I computed formation energy, shear modulus and density for 11 crystals that contain aluminium with SevenNet-l3i5, using SevenNet 0.13.0. The results are in the table.

```
crystal,structure,formation energy (eV/atom),shear modulus (GPa),density (g/cm³)
LaLuAl2O6,P4/mmm,-3.22,112,7.341
Sc3Al2InN6,Cm,-1.24,90,4.965
Y3Al4GaO12,R3,-3.02,87,5.114
MnAl4NiRu2,Cmmm,-0.60,55,6.564
VAlSi2S2,P4mm,-0.40,37,3.750
LaAl2Ni,Cmmm,-0.59,32,5.136
GaAlAs2,P-4m2,-0.43,30,4.301
Al3GaInAs5,Cm,-0.41,29,4.279
ZrAl3,Cu3Au type,-0.50,27,4.127
Al5Sb2As2P,Imm2,-0.36,27,3.626
Sr4Li4Al3Sn,P3m1,-0.18,13,2.823
```

Of all entries, LaLuAl2O6 has the highest shear modulus (112 GPa) and Sr4Li4Al3Sn the lowest (13 GPa). The formation energy and the shear modulus tend to move in opposite directions here. VAlSi2S2 and ZrAl3 go against this. VAlSi2S2 has the higher formation energy (-0.40 eV/atom against -0.50 eV/atom), yet its shear modulus is higher: 37 GPa against 27 GPa. Crystals that contain arsenic (3 of them) show a mean shear modulus of 29 GPa. The others show 57 GPa.